For 17 films with (11-20) faces, the electron affinity and minimum direct gap were calculated with PBEsol using the unnamed code, and the results are collected in the following table.

| crystal | crystal structure | film | electron affinity (eV) | minimum direct gap (eV) |
|---|---|---|---|---|
| BaNiF6(11-20) | R-3m | 11.0 Å | 7.2 | 1.2 |
| GaBiTeO6(11-20) | P312 | 5.2 Å | 5.1 | 2.1 |
| AlIn4Sb2P3(11-20) | R3m | 6.4 Å | 4.7 | 0.5 |
| In2AsN(11-20) | P3m1 | 7.7 Å | 4.6 | 0.5 |
| GaSb(11-20) | wurtzite | 6.5 Å | 4.5 | 0.9 |
| Al2SbP(11-20) | P3m1 | 14.3 Å | 4.1 | 0.9 |
| Al2TeC(11-20) | R3m | 12.7 Å | 4.1 | 0.5 |
| Al2Ga2InSb5(11-20) | R3m | 8.8 Å | 4.1 | 1.1 |
| Ga2In3As3P2(11-20) | R3m | 8.2 Å | 4.0 | 1.2 |
| GaIn4Sb5(11-20) | R3m | 4.6 Å | 3.8 | 1.3 |
| K2SeBr2O5(11-20) | – | 12 Å, Se at the surface | 3.6 | 2.3 |
| ZnInAsSe(11-20) | R3m | 4.2 Å | 3.5 | 1.8 |
| Zn2BeTeSe2(11-20) | P3m1 | 8.0 Å | 3.5 | 2.1 |
| CuAgI2(11-20) | P3m1 | 6.5 Å | 3.4 | 2.0 |
| YScInN3(11-20) | P3m1 | 5.0 Å | 3.2 | 0.5 |
| CaCuP(11-20) | P6_3/mmc | 8.0 Å | 2.9 | 0.8 |
| Ca2NCl(11-20) | R-3m | 10.9 Å | 1.6 | 1.4 |

Taking the 3 crystals that contain selenium as one group, their mean minimum direct gap comes to 2.1 eV, against 1.1 eV for all other crystals in the table. Within this set, the electron affinity of a crystal gives little indication of its minimum direct gap.